Defect formation energy, maximum shift of a host atom and outward shift of the neighbours of point defects in crystals that contain magnesium

The following table covers 9 point defects in crystals that contain magnesium. Their defect formation energy, maximum shift of a host atom and outward shift of the neighbours are not measured values but results of PBE calculations that I carried out with VASP.

```
crystal	crystal structure	defect	defect formation energy (eV)	max. shift of a host atom (Å)	mean outward shift of neighbours (Å)
MgHfTa2O8	P2	Ta vacancy (site 1 of 2), cell of 23 atoms	17.59	0.36	0.2
MgZn2CdTe2Se2	Cmm2	Mg-on-Zn antisite, cell of 32 atoms	-0.98	0.10	0.1
Mg4CdSe5	R3m	Cd-on-Mg antisite (site 3 of 4), cell of 30 atoms	1.27	0.09	0.1
MgCdSn2O6	R3	Mg-on-Sn antisite (site 1 of 2), cell of 40 atoms	1.77	0.10	0.0
Mg2ZnAsP	P3m1	P vacancy, cell of 29 atoms	2.72	0.31	0.0
Mg4SiSnO8	F-43m	Si-on-Mg antisite, cell of 28 atoms	3.94	0.22	0.0
Mg14AlBi	P-6m2	Mg vacancy (next to 2 Al and 10 Mg), cell of 31 atoms	0.78	0.18	-0.1
MgZnAl4O8	Cm	O vacancy (site 4 of 8), cell of 27 atoms	4.02	0.35	-0.1
MgZnCd2O4	Pm	Zn-on-Cd antisite (site 2 of 2), cell of 32 atoms	-0.80	0.22	-0.2
```

The defect formation energy ranges from -0.98 eV for the Mg-on-Zn antisite in MgZn2CdTe2Se2 to 17.59 eV for the Ta vacancy in MgHfTa2O8. As a tendency, the defect formation energy and the maximum shift of a host atom rise together: the crystals whose defect formation energy is higher are mostly those whose maximum shift of a host atom is larger. The tendency does not hold for the Mg-on-Sn antisite in MgCdSn2O6 and the Zn-on-Cd antisite in MgZnCd2O4. The defect formation energy is 1.77 eV for the Mg-on-Sn antisite in MgCdSn2O6 and -0.80 eV for the Zn-on-Cd antisite in MgZnCd2O4, so it is higher for the Mg-on-Sn antisite in MgCdSn2O6, whereas the maximum shift of a host atom of the Mg-on-Sn antisite in MgCdSn2O6 (0.10 Å) is smaller than that of the Zn-on-Cd antisite in MgZnCd2O4 (0.22 Å). All defects considered here are neutral. Their energies are given for atoms exchanged with the pure elements.